The following table reports calculated gap between filled and empty levels, outward shift of the neighbours and maximum shift of a host atom for 7 hafnium vacancies, obtained with PBE+D3(BJ) in GPAW.

```json
[
  {"crystal": "HfSeS", "crystal structure": "Cm", "defect": "Hf vacancy (next to 3 S and 3 Se), cell of 26 atoms", "gap between filled and empty levels (eV)": 0.871, "mean outward shift of neighbours (Å)": -0.291, "max. shift of a host atom (Å)": 2.030},
  {"crystal": "Hf2Se3S", "crystal structure": "P-3m1", "defect": "Hf vacancy (next to 3 S and 3 Se), cell of 35 atoms", "gap between filled and empty levels (eV)": 0.127, "mean outward shift of neighbours (Å)": 0.251, "max. shift of a host atom (Å)": 1.928},
  {"crystal": "Hf2SeS3", "crystal structure": "P3m1", "defect": "Hf vacancy (next to 6 S), cell of 23 atoms", "gap between filled and empty levels (eV)": 0.633, "mean outward shift of neighbours (Å)": 0.253, "max. shift of a host atom (Å)": 1.260},
  {"crystal": "HfSe2", "crystal structure": "CdI2 type", "defect": "Hf vacancy, +1.5% biaxial strain in the (0001) plane, cell of 26 atoms", "gap between filled and empty levels (eV)": 0.546, "mean outward shift of neighbours (Å)": 0.046, "max. shift of a host atom (Å)": 0.992},
  {"crystal": "Hf3SnS8", "crystal structure": "P-3m1", "defect": "Hf vacancy (site 1 of 2), cell of 35 atoms", "gap between filled and empty levels (eV)": 0.764, "mean outward shift of neighbours (Å)": -0.257, "max. shift of a host atom (Å)": 0.971},
  {"crystal": "Hf4TeSe7", "crystal structure": "Pm", "defect": "Hf vacancy (site 4 of 4), cell of 23 atoms", "gap between filled and empty levels (eV)": 0.000, "mean outward shift of neighbours (Å)": 0.013, "max. shift of a host atom (Å)": 0.781},
  {"crystal": "ZrHfSe4", "crystal structure": "P-3m1", "defect": "Hf vacancy, cell of 23 atoms", "gap between filled and empty levels (eV)": 0.000, "mean outward shift of neighbours (Å)": -0.042, "max. shift of a host atom (Å)": 0.064}
]
```

Of all entries, the maximum shift of a host atom is largest for the Hf vacancy in HfSeS, at 2.030 Å, and smallest for the Hf vacancy in ZrHfSe4, at 0.064 Å. For the majority of entries, a crystal whose maximum shift of a host atom is larger than that of another also has a larger gap between filled and empty levels. For the Hf vacancy in Hf2Se3S and the Hf vacancy in Hf3SnS8 the trend is reversed: the Hf vacancy in Hf2Se3S has the larger maximum shift of a host atom of the two (1.928 Å against 0.971 Å), while its gap between filled and empty levels is smaller (0.127 eV against 0.764 eV). Separating the 4 crystals that contain sulfur from the rest gives mean values of the maximum shift of a host atom of 1.547 Å and 0.612 Å, respectively.